Crystals of four elements: formation energy, density and mean nearest-neighbour distance

For this comparison I took 10 crystals of four elements and calculated their formation energy, density and mean nearest-neighbour distance with PET-OMat-S, using UPET. I include the mean atomic mass for reference. It depends only on the formula.

\begin{tabular}{lrrrrr}
\hline
crystal & structure & formation energy (eV/atom) & mean atomic mass (u) & density (g/cm³) & mean nearest-neighbour distance (Å) \\
\hline
Si3GePb2N8 & Pm & -0.10 & 49 & 6.1 & 1.8204 \\
Cd2Co3Ni3C2 & P4mm & 0.05 & 60 & 8.8 & 2.0708 \\
Ti2NbCN2 & I4/mmm & -1.30 & 38 & 6.1 & 2.1313 \\
CoPtSiGe & Pmm2 & -0.30 & 89 & 10.6 & 2.3852 \\
Pt7IrSi6Ge2 & Pm & -0.62 & 117 & 12.5 & 2.4373 \\
ZrZnCu2Se4 & Ama2 & -0.64 & 75 & 5.7 & 2.4382 \\
HfV2WSi4 & Pm & -0.37 & 72 & 8.2 & 2.4905 \\
ZrV2MoSi4 & Pmm2 & -0.29 & 50 & 5.6 & 2.5642 \\
Cu3Au4PdSn4 & C2/m & -0.17 & 130 & 11.4 & 2.7188 \\
La2NiSiTe6 & P4/mmm & -0.54 & 113 & 6.4 & 2.7827 \\
\hline
\end{tabular}

The highest formation energy in the table belongs to Cd2Co3Ni3C2, at 0.05 eV/atom, and the lowest to Ti2NbCN2, at −1.30 eV/atom. There is no obvious pattern connecting the formation energy with the mean nearest-neighbour distance in this set.